The following values of formation energy and band gap on the k-point mesh for 7 crystals of space group P-1 are calculated, not measured. The calculations used PBE+U as implemented in VASP 6.6.1. A gap below 0.1 eV counts as zero. The mean atomic mass is not a calculated result but follows directly from the formula.

| crystal | mean atomic mass (u) | formation energy (eV/atom) | gap on the k-point mesh (eV) |
|---|---|---|---|
| Ca2VPdO5 | 35.3 | -2.444 | 0.00 |
| K4Mn3O6 | 32.1 | -1.804 | 0.20 |
| MnTl4O4 | 104.1 | -1.049 | 0.45 |
| Fe3SeO6 | 34.2 | -1.378 | 0.91 |
| Fe6NiO8 | 34.8 | -1.468 | 1.40 |
| V2FeCoO6 | 31.3 | -2.017 | 1.53 |
| RbNa2V3O9 | 28.6 | -2.373 | 3.08 |

Crystals with a larger band gap on the k-point mesh generally have a lower mean atomic mass, though not without exception. The tendency does not hold for Fe6NiO8 and K4Mn3O6. Although Fe6NiO8 has a larger band gap on the k-point mesh (1.40 eV, against 0.20 eV for K4Mn3O6), its mean atomic mass of 34.8 u is higher than the 32.1 u of K4Mn3O6. The largest band gap on the k-point mesh here belongs to RbNa2V3O9 (3.08 eV), and the smallest to Ca2VPdO5 (0.00 eV).